We calculated the change in volume per atom and substitution energy of 17 point defects in crystals that contain bismuth with MACE-MPA-0+D3(BJ), using MACE, and collect the results here.

```
crystal        crystal structure                      defect  change in volume (%)  substitution energy (eV)
Ti4Bi2O11                   C2/m   S-doped, cell of 34 atoms                  2.31                      4.13
ScGaBi2O6                     R3  Pb-doped, cell of 40 atoms                  0.17                      0.75
CuBiSCl2                    Cmcm   I-doped, cell of 30 atoms                  3.60                      0.45
AlGaBi2O6                     R3  Sn-doped, cell of 40 atoms                 -0.57                      0.43
BiI                         C2/m  As-doped, cell of 24 atoms                 -1.44                      0.33
Pt2Bi2O7                   Fd-3m  Cd-doped, cell of 44 atoms                 -1.22                      0.24
BiSbTe2                     P3m1  In-doped, cell of 36 atoms                 -0.15                      0.20
BiSbTe3                      R3m  Ge-doped, cell of 35 atoms                 -0.62                      0.08
SrBi2O6                    P-31m  Cl-doped, cell of 27 atoms                  4.52                      0.06
Bi2Sb2Te3S3                  R3m  Sn-doped, cell of 30 atoms                 -0.98                     -0.04
BiSb2Te3                    P3m1  Se-doped, cell of 36 atoms                 -0.68                     -0.17
BiSb5Te6                    P3m1  Se-doped, cell of 36 atoms                 -0.72                     -0.17
Bi2Sb4Te9                    P-1  Se-doped, cell of 30 atoms                 -0.83                     -0.23
Sc2BiSbTe2Se4                 P1   S-doped, cell of 30 atoms                 -0.93                     -0.35
AlGaBiSb                     R3m  Se-doped, cell of 28 atoms                 -0.78                     -0.44
BiSbTe2Se                    R3m  Cl-doped, cell of 30 atoms                  0.82                     -0.67
BiSI                        Pnma  Hf-doped, cell of 24 atoms                  0.39                     -1.95
```

The change in volume per atom is largest for Cl-doped SrBi2O6, with 4.52 %, and smallest for As-doped BiI, with -1.44 %. Across the table, the substitution energy does not follow the change in volume per atom in any obvious way. Averaged over the 9 crystals that contain antimony, the change in volume per atom is -0.54 %. For the rest of the table it is 0.97 %. These are neutral defects, and the energies assume that atoms are exchanged with the pure elements.